For 6 sheets that contain molybdenum, the ionisation energy, effective hole mass, minimum direct gap and electron affinity were calculated in VASP at the r2SCAN level and are listed in the table. Before these calculations, all structures had been relaxed with PBE+D3(BJ).

| crystal | form | ionisation energy (eV) | hole mass (mₑ) | minimum direct gap (eV) | electron affinity (eV) |
|---|---|---|---|---|---|
| CdMoTeO6 | 2 layers | 8.39 | 6.0 | 3.46 | 4.993 |
| Mo2SeS3 | 2 layers | 5.82 | 1.2 | 1.62 | 4.469 |
| MoSe2 | single layer | 5.50 | 0.6 | 1.66 | 3.834 |
| WMoSe2S2 | single layer | 5.66 | 0.5 | 1.80 | 3.858 |
| MoS2 | single layer | 6.10 | 0.6 | 1.90 | 4.203 |
| WMoSe4 | 3 layers | 5.10 | 0.9 | 1.36 | 4.023 |

There is a general tendency for the effective hole mass to be larger in crystals where the electron affinity is larger. Compare WMoSe2S2 and MoSe2: the electron affinity of WMoSe2S2 is larger (3.858 eV against 3.834 eV), while its effective hole mass of 0.5 mₑ is smaller than the 0.6 mₑ of MoSe2. The largest electron affinity in the table belongs to CdMoTeO6 (4.993 eV), the smallest to MoSe2 (3.834 eV).